## Crystals of space group Cc: calculated transverse speed of sound and band gap

For 6 crystals of space group Cc, we calculated the transverse speed of sound and band gap with PBE, using VASP. The results are collected in the table below.

```
crystal,transverse speed of sound (km/s),band gap (eV)
ZrSiN2O,3.7,3.34
SiSnN2O,3.5,2.19
SnCO4,2.4,1.66
HfGeN2O,2.4,3.34
AlGaSe3,2.2,1.27
LiPSe2,1.9,0.87
```

Taking only the 3 crystals that contain nitrogen, the mean band gap comes to 2.96 eV. Over all other entries it is 1.27 eV. Crystals with a larger band gap tend to have a higher transverse speed of sound as well, although the trend is not strict. An example that departs from the trend is HfGeN2O. Its band gap of 3.34 eV lies above the 2.19 eV of SiSnN2O, yet its transverse speed of sound is lower: 2.4 km/s against 3.5 km/s.